Using SevenNet, we computed the formation energy, mean nearest-neighbour distance and shear modulus of 11 crystals that contain gallium at the SevenNet-0+D3(BJ) level. The results are listed in the table. The column for the mean atomic mass contains values derived from the chemical formulae, not from the calculations.

| crystal | formation energy (eV/atom) | mean nearest-neighbour distance (Å) | mean atomic mass (u) | shear modulus (GPa) |
|---|---|---|---|---|
| Lu2AlGaO6 (Cm) | -3.0212 | 1.9573 | 54.3 | 59.01 |
| Ga2O3 (C2/m) | -1.9573 | 1.8779 | 37.5 | 64.29 |
| Sc5GaN6 (C2/m) | -1.8131 | 2.1899 | 31.5 | 116.85 |
| Al4GaInN6 (Pm) | -1.0797 | 1.9142 | 31.4 | 91.50 |
| Ga3InSe4 (Cm) | -0.5492 | 2.4891 | 80.0 | 14.64 |
| GaIn3TeSe3 (Cm) | -0.4554 | 2.6116 | 97.3 | 10.98 |
| AlGa2Tl3TeSe5 (Cm) | -0.3820 | 2.5214 | 108.5 | 11.01 |
| AlGaSbP (I2_12_12_1) | -0.2477 | 2.4386 | 62.4 | 21.70 |
| GaInAs2 (R3m) | -0.2197 | 2.5111 | 83.6 | 18.57 |
| Ga2BiSbTe6 (Pm) | -0.2172 | 2.7521 | 123.6 | 9.45 |
| GaIn6As6P (Imm2) | -0.1821 | 2.5870 | 88.5 | 19.63 |

A higher mean atomic mass is, for most of the crystals, accompanied by a lower shear modulus. For GaIn6As6P and Ga3InSe4 the trend is reversed: GaIn6As6P has the higher mean atomic mass of the two (88.5 u against 80.0 u), while its shear modulus is higher (19.63 GPa against 14.64 GPa).